Here we look at 10 crystals that contain potassium. For each one, the table gives the minimum direct gap, elastic constant C44 and Debye temperature, calculated with PBE using CP2K 2026.2.

```
crystal           structure  minimum direct gap (eV)  C44 (GPa)  elastic Debye temperature (K)
K2InAgCl6             Fm-3m                     0.92          5                          174.9
K2AlAgCl6             Fm-3m                     2.21          8                          211.6
KSnF3      cubic perovskite                     1.87          7                          245.9
RbKCd2F6              Fm-3m                     3.07         15                          288.4
KLuF4                  R-3m                     6.55         28                          307.3
KYS2                   R-3m                     3.04         26                          340.7
KAsS2                  R-3m                     1.73         29                          352.3
KNaTa2O6             P4/mmm                     2.32         89                          591.2
K2TaNbO6              Fm-3m                     1.72         98                          641.2
K2NbSbO6              Fm-3m                     1.42         92                          657.8
```

The highest elastic constant C44 belongs to K2TaNbO6 (98 GPa), and the lowest to K2InAgCl6 (5 GPa). Crystals with a higher elastic constant C44 mostly have a higher Debye temperature as well. K2AlAgCl6 and KSnF3 go against this. With 8 GPa, K2AlAgCl6 has the higher elastic constant C44 (for KSnF3 it is 7 GPa), but the Debye temperature of K2AlAgCl6, 211.6 K, is lower than that of KSnF3, 245.9 K. The crystals that contain oxygen, 3 in all, have a mean elastic constant C44 of 93 GPa, while the other crystals have a mean of 17 GPa.